# Calculated mean nearest-neighbour distance and surface energy: films that contain platinum

The table below lists the mean nearest-neighbour distance and surface energy of 14 films that contain platinum, calculated with PBE in Quantum ESPRESSO 7.5.

```
crystal            crystal structure    film  mean nearest-neighbour distance (Å)  surface energy (J/m²)
PtRh(11-20)                     R-3m   8.3 Å                                 2.65                  2.101
NiPt3(111)                Cu3Au type   4.5 Å                                 2.66                  1.631
Al2NiPt(100)                  Pmn2_1   6.2 Å                                 2.47                  1.594
Pd2Pt(001)                    I4/mmm  11.9 Å                                 2.78                  1.571
NiPtSiGe(010)                 P2_1/m   7.2 Å                                 2.33                  1.385
TiPtSi2(100)                  Pmn2_1   7.1 Å                                 2.43                  1.287
PdPtGe2(010)                  Pmn2_1   5.8 Å                                 2.52                  1.228
PdPtSi(110)             half-Heusler   6.1 Å                                 2.43                  1.200
MnPtSb(110)             half-Heusler   4.4 Å                                 2.57                  0.983
GaPt(001)                      P2_13   7.5 Å                                 2.57                  0.970
PtSi4(101)                    P4/nbm   3.6 Å                                 2.35                  0.736
Na2PtO2(010)                    Immm   7.0 Å                                 2.15                  0.685
Cs2PtI3Cl3(11-20)                R3m  12.1 Å                                 2.76                  0.064
K2PtBr6(111)                   Fm-3m  12.2 Å                                 2.74                  0.051
```

With 2.78 Å, the mean nearest-neighbour distance of Pd2Pt(001) is the largest in this table. The mean nearest-neighbour distance of Na2PtO2(010), 2.15 Å, is the smallest. The surface energy does not follow the mean nearest-neighbour distance in any clear way here. Pd2Pt(001) (mean nearest-neighbour distance 2.78 Å, surface energy 1.571 J/m²) and Cs2PtI3Cl3(11-20) (mean nearest-neighbour distance 2.76 Å, surface energy 0.064 J/m²) show that two crystals with nearly equal mean nearest-neighbour distance can differ clearly in surface energy.